# Table of band gap, density of states near the Fermi level and formation energy for crystals of space group P4mm that contain fluorine

This table gives the band gap, density of states near the Fermi level and formation energy of 6 crystals of space group P4mm that contain fluorine. All values were calculated with PBE+D3(BJ) using GPAW 26.7.0.

| crystal | band gap (eV) | DOS within 0.2 eV of the Fermi level (states/eV per atom) | formation energy (eV/atom) |
|---|---|---|---|
| ScCuBr2F2 | 0.000 | 0.2 | -2.134 |
| InCuCl2F2 | 0.000 | 0.2 | -1.289 |
| GaCuCl2F2 | 0.000 | 0.2 | -1.242 |
| CuSbCl2F2 | 0.000 | 0.1 | -1.238 |
| CuSbBr2F2 | 0.000 | 0.1 | -1.194 |
| CuSbI2F2 | 0.000 | 0.1 | -1.123 |

The formation energy ranges from -2.134 eV/atom for ScCuBr2F2 to -1.123 eV/atom for CuSbI2F2. Looking at the formation energies and densities of states near the Fermi level together, a higher formation energy is mostly accompanied by a lower density of states near the Fermi level.

The formation energy rises steadily as one element is replaced by the next heavier member of its group (CuSbCl2F2 -1.238 eV/atom, CuSbBr2F2 -1.194 eV/atom, CuSbI2F2 -1.123 eV/atom). The formation energy of GaCuCl2F2 (-1.242 eV/atom) is close to that of CuSbCl2F2 (-1.238 eV/atom), whereas the density of states near the Fermi level is 0.2 states/eV per atom for GaCuCl2F2 and 0.1 states/eV per atom for CuSbCl2F2. Separating the 3 crystals that contain antimony from the rest gives mean formation energies of -1.185 eV/atom and -1.555 eV/atom, respectively.